## Exercise on films with (110) faces: surface energy and density of states at the Fermi level

We start from 7 films with (110) faces. For each of them the table gives the surface energy and density of states at the Fermi level, calculated at the PBE level with the unnamed plane-wave code.

\begin{tabular}{lrrrr}
\hline
crystal & crystal structure & film & surface energy (J/m²) & DOS at the Fermi level (states/eV per atom) \\
\hline
FeCo(110) & CsCl type & 16.1 Å & 2.29 & 0.6 \\
Co(110) & fcc & 10.0 Å & 2.45 & 1.1 \\
In3AsP2(110) & P4mm & 11.3 Å & 0.29 & 0.4 \\
LaB5C(110) & P4mm & 11.8 Å & 1.98 & 0.2 \\
WSiGe(110) & I4mm & 13.9 Å & 1.95 & 0.6 \\
Mn2AlGa(110) & Pmmm & 8.7 Å & 1.52 & 0.8 \\
MgTiTlAg(110) & F-43m & 4.8 Å & 0.73 & 0.8 \\
\hline
\end{tabular}

For these crystals, the density of states at the Fermi level and the surface energy appear to vary independently of each other.